The calculated formation energy and mean nearest-neighbour distance of a set of crystals that contain tin

Using MS2 in VASP 6.6.1, we calculated the formation energy and mean nearest-neighbour distance of 12 crystals that contain tin, and the results are collected in the table below. Mean atomic masses come straight from the formulae rather than from the calculations.

| crystal | structure | formation energy (eV/atom) | mean atomic mass (u) | mean nearest-neighbour distance (Å) |
|---|---|---|---|---|
| SnSiO4 | P6_3mc | -2.0958 | 35 | 1.6585 |
| TiSnPb2O6 | Fm-3m | -2.0308 | 68 | 2.1358 |
| CsSnI2Br | P4/mmm | -1.1575 | 117 | 3.2573 |
| Si5SnN8 | Pm | -0.8544 | 27 | 1.7472 |
| PtSn2 | fluorite | -0.5396 | 144 | 2.7833 |
| CdSnSe2 | P4/mmm | -0.4302 | 97 | 2.8984 |
| Si3Sn3N8 | Pm | -0.3638 | 39 | 1.8139 |
| Nb3Sn | Pm-3n | -0.2768 | 99 | 2.7138 |
| Nb6InSn | Pm-3 | -0.1605 | 99 | 2.6913 |
| SiSn5N8 | Pm | 0.0444 | 52 | 1.9492 |
| SiGe5Sn2 | P3m1 | 0.0916 | 79 | 2.5088 |
| SiSn3 | P-4m2 | 0.1362 | 96 | 2.6794 |

As a loose trend, the mean atomic mass is higher in those crystals whose mean nearest-neighbour distance is larger. The trend is not without exceptions. The mean nearest-neighbour distance of CdSnSe2 is larger than that of Nb3Sn, 2.8984 Å compared with 2.7138 Å, but the mean atomic mass of CdSnSe2 is lower: 97 u against 99 u. CsSnI2Br has the largest mean nearest-neighbour distance in the table, 3.2573 Å, and SnSiO4 the smallest mean nearest-neighbour distance, 1.6585 Å.